**Calculated values of density, elastic constant C12, Poisson's ratio and volume per atom for crystals that contain zirconium**

The table below gives the density, elastic constant C12, Poisson's ratio and volume per atom for 10 crystals that contain zirconium. All values were obtained from SevenNet-l3i5 calculations carried out in SevenNet 0.13.0.

```json
[
  {"crystal": "ZrHfPb2O6", "structure": "P4/mmm", "density (g/cm³)": 8.9, "C12 (GPa)": 132.96, "Poisson's ratio": 0.29, "volume per atom (Å³)": 14.6},
  {"crystal": "Sc2Zr2O7", "structure": "Fd-3m", "density (g/cm³)": 4.7, "C12 (GPa)": 83.49, "Poisson's ratio": 0.31, "volume per atom (Å³)": 12.4},
  {"crystal": "ZrIr3", "structure": "Cu3Au type", "density (g/cm³)": 17.5, "C12 (GPa)": 218.79, "Poisson's ratio": 0.33, "volume per atom (Å³)": 15.8},
  {"crystal": "ZrNi4Pd", "structure": "F-43m", "density (g/cm³)": 9.2, "C12 (GPa)": 146.53, "Poisson's ratio": 0.34, "volume per atom (Å³)": 13.1},
  {"crystal": "Zr2TiN2O", "structure": "I4/mmm", "density (g/cm³)": 6.6, "C12 (GPa)": 198.98, "Poisson's ratio": 0.35, "volume per atom (Å³)": 11.5},
  {"crystal": "ZrHfCrN3", "structure": "P3m1", "density (g/cm³)": 9.3, "C12 (GPa)": 163.42, "Poisson's ratio": 0.36, "volume per atom (Å³)": 10.8},
  {"crystal": "CaZrPd2Sn2", "structure": "R3m", "density (g/cm³)": 6.8, "C12 (GPa)": 69.99, "Poisson's ratio": 0.37, "volume per atom (Å³)": 23.7},
  {"crystal": "Zr2MoN3", "structure": "P-3m1", "density (g/cm³)": 7.6, "C12 (GPa)": 234.54, "Poisson's ratio": 0.39, "volume per atom (Å³)": 11.6},
  {"crystal": "ZrW3C4", "structure": "R-3m", "density (g/cm³)": 13.0, "C12 (GPa)": 240.71, "Poisson's ratio": 0.41, "volume per atom (Å³)": 11.1},
  {"crystal": "MgZrZnRu", "structure": "F-43m", "density (g/cm³)": 6.9, "C12 (GPa)": 101.20, "Poisson's ratio": 0.42, "volume per atom (Å³)": 17.1}
]
```

The highest Poisson's ratio in the table belongs to MgZrZnRu (0.42) and the lowest Poisson's ratio to ZrHfPb2O6 (0.29). Across the crystals listed, the elastic constant C12 gives no reliable indication of the Poisson's ratio. Averaged over the 3 crystals that contain oxygen, the Poisson's ratio is 0.32, against 0.37 for the others.